For 9 crystals that contain indium we calculated the band gaps with HSE06 in the unnamed plane-wave code, and the table collects the results. These calculations use structures that were relaxed with a different method, r2SCAN. Keep in mind that the mean atomic mass comes from the formula, not from the calculations.

```
crystal,structure,band gap (eV),mean atomic mass (u)
AlInBSb3,Cm,0.4,86.3
LaIn2,Imma,0.0,122.8
In3Cu5O4,P2,0.0,60.5
Zr3AlIn2,P4/mmm,0.0,88.4
In2Au,P4/mmm,0.0,142.2
AlIn4P5,R3m,1.7,64.1
AlGa2InSbAs3,Cm,1.1,78.5
ScInO3,R32,4.5,41.6
GaIn2N3,I-4m2,1.0,56.9
```

In general, a higher mean atomic mass comes with a smaller band gap in this table, with some exceptions. AlInBSb3 and In3Cu5O4 go against the trend. AlInBSb3 has the higher mean atomic mass of the two (86.3 u versus 60.5 u), but its band gap of 0.4 eV is larger than the 0.0 eV we get for In3Cu5O4.